The following table contains calculated elastic constant C11 and maximum zone-centre phonon frequency without LO shift for 7 crystals that contain lithium. The calculations were done with SevenNet-0 in SevenNet 0.13.0.

```
crystal      structure  C11 (GPa)  max. phonon at Γ, no LO shift (cm⁻¹)
Li3In       Cu3Au type         27                                320.43
Li2TaNbS6           R3         60                                447.95
LiSbSe2           R-3m         67                                216.92
Li2NbPO6            R3        127                                759.89
LiInO           P4/mmm        127                                323.05
LiTaNbAgO6          R3        163                                875.81
Li2NbBiO6          R-3        172                                694.71
```

Looking at the maximum zone-centre phonon frequencies without LO shift and elastic constants C11 together, a higher maximum zone-centre phonon frequency without LO shift is mostly accompanied by a higher elastic constant C11. For Li3In and LiSbSe2, the trend is reversed: Li3In has the higher maximum zone-centre phonon frequency without LO shift of the two (320.43 cm⁻¹ and 216.92 cm⁻¹), but the elastic constant C11 of Li3In (27 GPa) is lower than that of LiSbSe2 (67 GPa). LiTaNbAgO6 has the highest maximum zone-centre phonon frequency without LO shift in the table, at 875.81 cm⁻¹, while the lowest maximum zone-centre phonon frequency without LO shift, 216.92 cm⁻¹, belongs to LiSbSe2.